A table of crystals of four elements with their shear modulus, bulk modulus and mean nearest-neighbour distance

For this exercise, the shear modulus, bulk modulus and mean nearest-neighbour distance of 13 crystals of four elements were calculated with PET-OMat-S, using UPET, and collected in the table below. Unlike the other columns, the mean atomic mass was not calculated but taken from the chemical formula.

| crystal | structure | shear modulus (GPa) | bulk modulus (GPa) | mean nearest-neighbour distance (Å) | mean atomic mass (u) |
|---|---|---|---|---|---|
| Mg2CdCo3O6 | P3m1 | 69.53 | 149.1 | 2.1589 | 36 |
| Ti2NbMoSi8 | C222 | 120.37 | 165.4 | 2.5259 | 42 |
| B4Sb2AsP | Pm | 100.23 | 116.4 | 2.0681 | 49 |
| AlIn2P2N | P3m1 | 35.73 | 77.2 | 2.3009 | 55 |
| Ti4AlPbC2 | P-6m2 | 91.09 | 127.0 | 2.3418 | 56 |
| AlGaIn2P4 | Pmm2 | 37.47 | 69.1 | 2.4439 | 56 |
| Al3Ni3CuPt | P4mm | 58.87 | 165.8 | 2.4997 | 64 |
| Mg2ZnCdSe4 | P3m1 | 17.34 | 46.6 | 2.5680 | 68 |
| MnFe4Co2Pt | P4/mmm | 71.51 | 193.7 | 2.4649 | 74 |
| Al2Ga5In3As10 | Pm | 32.63 | 56.5 | 2.5147 | 75 |
| Rb4CuPBr3 | P-6m2 | 5.27 | 13.7 | 3.1362 | 75 |
| InCuTeS | I2_12_12_1 | 19.66 | 51.5 | 2.4658 | 85 |
| CdHgSeS | I-4m2 | 15.62 | 46.5 | 2.6173 | 106 |

At one end of the range stood MnFe4Co2Pt, with a bulk modulus of 193.7 GPa, the highest bulk modulus in the table. At the other end stood Rb4CuPBr3, with 13.7 GPa. On the whole, the shear modulus was higher where the bulk modulus was higher. For Al3Ni3CuPt compared with B4Sb2AsP, the tendency was reversed. The bulk modulus was 165.8 GPa against 116.4 GPa, while the shear modulus was 58.87 GPa against 100.23 GPa, so Al3Ni3CuPt had the higher bulk modulus and still the lower shear modulus. Nearly equal bulk moduli did not mean similar shear moduli: Ti2NbMoSi8 and Al3Ni3CuPt, at 165.4 GPa and 165.8 GPa, had shear moduli of 120.37 GPa and 58.87 GPa. The 4 crystals that contain indium had a mean bulk modulus of 63.6 GPa, against 113.8 GPa for the rest.